Each row of the table below is one of 15 point defects in crystals that contain tellurium. The columns give the density of states near the Fermi level and substitution energy, which we calculated with rev-vdW-DF2 in Quantum ESPRESSO 7.5.

```
crystal     crystal structure                      defect  DOS within 0.4 eV of the Fermi level (states/eV per atom)  substitution energy (eV)
TiMoTe2S2                P3m1  In-doped, cell of 24 atoms                                                       0.37                     3.030
TiWTe4                  P-6m2  Br-doped, cell of 24 atoms                                                       0.44                     0.056
HfPtTe2S2                  Pm  Cl-doped, cell of 24 atoms                                                       0.28                    -0.466
Pt2TeSeS2                P3m1  Cl-doped, cell of 24 atoms                                                       0.33                     0.445
TaWTe2Se2                P3m1  Cl-doped, cell of 24 atoms                                                       0.49                     0.377
NbWTe4                  P-6m2  Sb-doped, cell of 24 atoms                                                       0.33                     2.518
NbWTe2Se2                P3m1  In-doped, cell of 24 atoms                                                       0.69                     2.512
TaWTe4                  P-6m2  Ga-doped, cell of 24 atoms                                                       0.64                     1.537
ZrMoTe2Se2               P3m1  As-doped, cell of 24 atoms                                                       0.41                     1.572
WSnTe4                  P-6m2  In-doped, cell of 24 atoms                                                       0.40                    -0.017
GaGe2SbTe5               P3m1  Pb-doped, cell of 36 atoms                                                       0.35                    -0.272
NbRhTe2Se2                 Pm  Sb-doped, cell of 24 atoms                                                       0.31                     1.165
HfTeSe                  P-6m2  Ta-doped, cell of 24 atoms                                                       0.55                     1.716
Pt3TeSe5                 P31m  Ag-doped, cell of 27 atoms                                                       0.34                     1.176
TiMoTe2Se2               P3m1  Br-doped, cell of 24 atoms                                                       0.46                    -1.275
```

The highest substitution energy in the table belonged to In-doped TiMoTe2S2, with 3.030 eV, and the lowest to Br-doped TiMoTe2Se2, with -1.275 eV. We looked for a trend between the density of states near the Fermi level and the substitution energy and did not find one in this table. It was also useful to average by group. For the 3 crystals that contain niobium, the mean substitution energy came to 2.065 eV, compared with 0.657 eV for the remaining crystals. We kept every defect neutral, and we calculated the defect energies for atoms exchanged with the pure elements.